Computed shear modulus and minimum optical phonon frequency for crystals of three elements

For 8 crystals of three elements, the table gives shear modulus and minimum optical phonon frequency as calculated with PET-OMat-S in UPET 0.3.1.

```
crystal,shear modulus (GPa),min. optical phonon at Γ (cm⁻¹)
Zr2CN (P4/mmm),160.2,211.7
GdNi2Si3 (P6/mmm),70.2,120.2
FeCoNi (C2/m),79.5,120.2
Hf2WC3 (I4/mmm),178.4,104.2
Co3Pt2Re3 (Amm2),118.3,85.2
Zr4Fe3Mo5 (C2/m),44.9,81.4
LaGa2Co (Cmcm),19.4,50.9
Ge7Sn8C (F-43m),26.9,27.9
```

At the top of the range, Zr2CN reaches a minimum optical phonon frequency of 211.7 cm⁻¹. At the bottom stands Ge7Sn8C with 27.9 cm⁻¹. Crystals with a higher shear modulus mostly have a higher minimum optical phonon frequency as well, though not without exceptions. Co3Pt2Re3 runs against this: its shear modulus is higher than that of GdNi2Si3 (118.3 GPa against 70.2 GPa), yet its minimum optical phonon frequency, 85.2 cm⁻¹, is lower than the 120.2 cm⁻¹ of GdNi2Si3.